Listed below are the ionisation energy, band gap and electron affinity of 11 films with (110) faces. All values were calculated at the PBEsol level, with PySCF 2.15.1 used throughout. The crystal structures had been relaxed beforehand with PBE.

| crystal | crystal structure | film | ionisation energy (eV) | band gap (eV) | electron affinity (eV) |
|---|---|---|---|---|---|
| CdS(110) | zinc blende | 6.3 Å | 6.0 | 1.727 | 4.227 |
| CdSe(110) | zinc blende | 13.2 Å | 5.7 | 1.042 | 4.707 |
| AlP(110) | zinc blende | 13.6 Å | 5.7 | 0.974 | 4.753 |
| AlAs(110) | – | 12 Å, As at the surface | 5.2 | 0.972 | 4.233 |
| AlCuTe2(110) | I-42d | 8.6 Å | 5.0 | 0.950 | 4.070 |
| TiSnS4(110) | Imma | 10.2 Å | 6.2 | 0.788 | 5.410 |
| BaTe(110) | rock salt | 7.5 Å | 3.1 | 0.591 | 2.468 |
| Al3SbAs2(110) | – | 12 Å, Sb at the surface | 4.7 | 0.466 | 4.248 |
| BP(110) | zinc blende | 9.6 Å | 5.7 | 0.448 | 5.218 |
| InSb(110) | zinc blende | 14.1 Å | 4.5 | 0.375 | 4.084 |
| Al5Sb2As3(110) | – | 10 Å, Sb at the surface | 4.7 | 0.214 | 4.469 |

The highest ionisation energy in the table is found for TiSnS4(110) (6.2 eV), and the lowest for BaTe(110) (3.1 eV). A larger electron affinity is, in most cases, accompanied by a higher ionisation energy. Not every pair fits. For Al5Sb2As3(110) the electron affinity is 4.469 eV and the ionisation energy is 4.7 eV. For CdS(110) they are 4.227 eV and 6.0 eV. The ionisation energy of Al5Sb2As3(110) is lower, although its electron affinity is larger. Although CdS(110) and Al3SbAs2(110) have almost equal electron affinities (4.227 eV and 4.248 eV), a clear difference in the ionisation energy is found, with 6.0 eV against 4.7 eV.